For 11 crystals that contain zirconium I computed the mean nearest-neighbour distance and density with MACE-MPA-0. The calculations were carried out in MACE, and the table summarizes the results. I obtained the mean atomic mass from the chemical formula alone, not from the calculations.

| crystal | structure | mean nearest-neighbour distance (Å) | mean atomic mass (u) | density (g/cm³) |
|---|---|---|---|---|
| Ba2ZrTiO6 | Amm2 | 2.14 | 50.97 | 5.793 |
| ZrGa3 | I4/mmm | 2.76 | 75.10 | 7.173 |
| Zr2NbVO8 | I-4 | 2.00 | 37.86 | 5.538 |
| ZrHfNb2Se8 | P2/m | 2.75 | 90.61 | 6.804 |
| Zr2Hf3TiN6 | C2/m | 2.23 | 70.82 | 10.150 |
| ZrV | Cmmm | 2.81 | 71.08 | 6.447 |
| BaZrCuO4 | I4mm | 2.12 | 50.87 | 6.030 |
| ZrTiO4 | P4/mmm | 2.15 | 33.85 | 5.369 |
| ZrTiCu2 | Cm | 2.62 | 66.55 | 6.873 |
| BaZrAg2O4 | C2/m | 2.15 | 63.54 | 5.577 |
| Zr2TiWSi4 | Pmm2 | 2.60 | 65.81 | 6.629 |

The density ranges from 5.369 g/cm³ for ZrTiO4 to 10.150 g/cm³ for Zr2Hf3TiN6. The mean atomic mass and the density broadly go together in this table. A higher mean atomic mass usually comes with a higher density. This does not hold for ZrHfNb2Se8 and Zr2Hf3TiN6. Although ZrHfNb2Se8 has the higher mean atomic mass (90.61 u against 70.82 u), its density (6.804 g/cm³) is lower than that of Zr2Hf3TiN6 (10.150 g/cm³). Despite its heavier atoms, ZrHfNb2Se8 has the lower density, because its atoms take up more room than those of Zr2Hf3TiN6 (22.11 Å³ against 11.59 Å³ per atom). The crystals Zr2Hf3TiN6 and ZrV have nearly the same mean atomic mass, 70.82 u and 71.08 u, yet their densities differ clearly, 10.150 g/cm³ against 6.447 g/cm³. The mean density is 5.661 g/cm³ among the 5 crystals that contain oxygen and 7.346 g/cm³ among those that do not.